For 9 crystals that contain oxygen we calculated the net spin moments per atom with r2SCAN in the unnamed plane-wave code, and the results are gathered in the table below. Before these calculations, all structures were relaxed with PBE. The mean atomic mass is not a result of the calculations but follows directly from the chemical formula.

| crystal | structure | mean atomic mass (u) | net moment per atom (μB) |
|---|---|---|---|
| SrNd4PbO8 | Amm2 | 71.4 | 0.86 |
| VO2 | P4_2/mnm | 27.6 | 0.33 |
| MgZn4CoO6 | P3m1 | 36.7 | 0.25 |
| Nd2NiO4 | I4/mmm | 58.7 | 1.14 |
| NaNdO2 | I4_1/amd | 49.8 | 0.75 |
| Ba2ZrMnO6 | P4/mmm | 51.7 | 0.30 |
| FeHO2 | C2/c | 22.2 | 0.00 |
| SrCa2Ni3O6 | Cmmm | 36.7 | 0.21 |
| MoO2 | P4_2/mnm | 42.6 | 0.67 |

Looking at the net spin moment per atom, the values span from 0.00 μB for FeHO2 to 1.14 μB for Nd2NiO4. As a rule of thumb for this table, a higher mean atomic mass goes along with a larger net spin moment per atom, though not in every case. The tendency does not hold for Ba2ZrMnO6 and MoO2. Although the mean atomic mass of Ba2ZrMnO6 is higher (51.7 u against 42.6 u), its net spin moment per atom is smaller than that of MoO2 (0.30 μB against 0.67 μB). For the 3 crystals that contain neodymium, the net spin moment per atom averages 0.92 μB, whereas the other crystals come to 0.29 μB on average.